### Sheets that contain tellurium: band gap, ionisation energy and electron affinity

Calculated band gap, ionisation energy and electron affinity are tabulated for 10 sheets that contain tellurium. Calculations were done with LDA in GPAW with local orbitals. Relaxation of the structures was done earlier, with rev-vdW-DF2, a different method.

| crystal | form | band gap (eV) | ionisation energy (eV) | electron affinity (eV) |
|---|---|---|---|---|
| GaTe | 3 layers | 0.5 | 4.705 | 4.200 |
| Sb2Te2Se | 2 layers | 0.2 | 4.906 | 4.688 |
| WMoTe2Se2 | 2 layers | 1.0 | 5.090 | 4.099 |
| Ge4TeSe3 | 2 layers | 0.7 | 4.537 | 3.829 |
| Sn2TeSe | 2 layers | 0.6 | 4.444 | 3.805 |
| Ge2TeSe | single layer | 0.6 | 4.503 | 3.882 |
| WTeSe | 4 layers | 0.7 | 4.267 | 3.593 |
| Pb2TeSe | single layer | 0.9 | 4.550 | 3.690 |
| GeSnTeSe | 4 layers | 0.6 | 4.832 | 4.255 |
| MoTe2 | 3 layers | 0.9 | 5.045 | 4.183 |

WMoTe2Se2 has the highest ionisation energy in the table, at 5.090 eV. WTeSe has the lowest, at 4.267 eV. Where the ionisation energy is higher, the electron affinity is usually larger as well. Against this trend, the electron affinity of WMoTe2Se2 (4.099 eV) is smaller than that of GeSnTeSe (4.255 eV), even though the ionisation energy of WMoTe2Se2 (5.090 eV) is higher than that of GeSnTeSe (4.832 eV). A further exception is found for Pb2TeSe and Ge2TeSe: Pb2TeSe has the higher ionisation energy (4.550 eV against 4.503 eV), yet its electron affinity is smaller than that of Ge2TeSe (3.690 eV against 3.882 eV).